### Calculated ionisation energy and band gap for films that contain silicon

The table below lists the ionisation energy and band gap of 10 films that contain silicon, all calculated with LDA in VASP 6.6.1. Before these calculations, the structures were relaxed with a different method, PBEsol.

<table>
<tr><th>crystal</th><th>crystal structure</th><th>film</th><th>ionisation energy (eV)</th><th>band gap (eV)</th></tr>
<tr><td>SiGe(001)</td><td>Pmma</td><td>16.6 Å, H-capped</td><td>4.70</td><td>0.7</td></tr>
<tr><td>SiGe3(10-11)</td><td>R-3m</td><td>6.8 Å, H-capped</td><td>4.86</td><td>1.2</td></tr>
<tr><td>Si2GeC(010)</td><td>Cm</td><td>3.4 Å</td><td>5.10</td><td>0.8</td></tr>
<tr><td>Si3N4(0001)</td><td>P6_3/m</td><td>4.4 Å</td><td>6.11</td><td>1.2</td></tr>
<tr><td>Y2Si2O7(110)</td><td>C2/m</td><td>16.1 Å</td><td>6.67</td><td>4.2</td></tr>
<tr><td>Si2N2O(010)</td><td>Cmc2_1</td><td>11.0 Å</td><td>6.86</td><td>3.1</td></tr>
<tr><td>SiS2(110)</td><td>I-42d</td><td>7.8 Å</td><td>6.86</td><td>2.2</td></tr>
<tr><td>SiO2(100)</td><td>Pna2_1</td><td>10.2 Å</td><td>7.20</td><td>2.2</td></tr>
<tr><td>ThSiO4(110)</td><td>–</td><td>13 Å, O at the surface</td><td>7.36</td><td>4.2</td></tr>
<tr><td>SiGeO4(100)</td><td>P-42_1m</td><td>8.6 Å</td><td>8.77</td><td>2.9</td></tr>
</table>

The ionisation energy and the band gap mostly rise together here. SiO2(100) and Y2Si2O7(110) go against this. Although SiO2(100) has the higher ionisation energy of the two, 7.20 eV against 6.67 eV, its band gap is smaller, 2.2 eV against 4.2 eV. Among the crystals that contain oxygen, 5 in all, the mean ionisation energy is 7.37 eV, while the remaining crystals average 5.53 eV.